Here we have 14 films with (0001) faces. For each one the table gives the density of states near the Fermi level and mean nearest-neighbour distance. These are calculated values, from LDA runs in SIESTA.

<table>
<tr><th>crystal</th><th>crystal structure</th><th>film</th><th>DOS within 0.2 eV of the Fermi level (states/eV per atom)</th><th>mean nearest-neighbour distance (Å)</th></tr>
<tr><td>Rh(0001)</td><td>hcp</td><td>8.7 Å</td><td>1.89</td><td>2.6249</td></tr>
<tr><td>Ni3S2(0001)</td><td>R32</td><td>4.7 Å</td><td>1.30</td><td>2.1627</td></tr>
<tr><td>TcW(0001)</td><td>–</td><td>9 Å, W at the surface</td><td>1.27</td><td>2.6855</td></tr>
<tr><td>CoNi2(0001)</td><td>CdI2 type</td><td>18.0 Å</td><td>1.22</td><td>2.3986</td></tr>
<tr><td>Co3Ni2(0001)</td><td>–</td><td>10 Å, Ni at the surface</td><td>1.22</td><td>2.3819</td></tr>
<tr><td>Co3Pd2(0001)</td><td>–</td><td>10 Å, Pd at the surface</td><td>1.10</td><td>2.4205</td></tr>
<tr><td>Co(0001)</td><td>–</td><td>10 Å, Co at the surface</td><td>0.99</td><td>2.3679</td></tr>
<tr><td>ReTc(0001)</td><td>–</td><td>9 Å, Re at the surface</td><td>0.77</td><td>2.5875</td></tr>
<tr><td>Tc(0001)</td><td>–</td><td>9 Å, Tc at the surface</td><td>0.76</td><td>2.5624</td></tr>
<tr><td>Mg3Ni2O5(0001)</td><td>–</td><td>11 Å, Ni at the surface</td><td>0.64</td><td>2.0188</td></tr>
<tr><td>Al2Tl3(0001)</td><td>–</td><td>14 Å, Al at the surface</td><td>0.43</td><td>3.0806</td></tr>
<tr><td>Cu(0001)</td><td>hcp</td><td>8.3 Å</td><td>0.34</td><td>2.4765</td></tr>
<tr><td>In3Ag3Au2(0001)</td><td>–</td><td>10 Å, In at the surface</td><td>0.33</td><td>2.8803</td></tr>
<tr><td>Cu5Ag2(0001)</td><td>–</td><td>14 Å, Ag at the surface</td><td>0.28</td><td>2.4867</td></tr>
</table>

Which crystal has the largest mean nearest-neighbour distance? It is Al2Tl3(0001), at 3.0806 Å. The smallest belongs to Mg3Ni2O5(0001), at 2.0188 Å. Look at the density of states near the Fermi level and mean nearest-neighbour distance columns side by side. No clear trend appears in this set.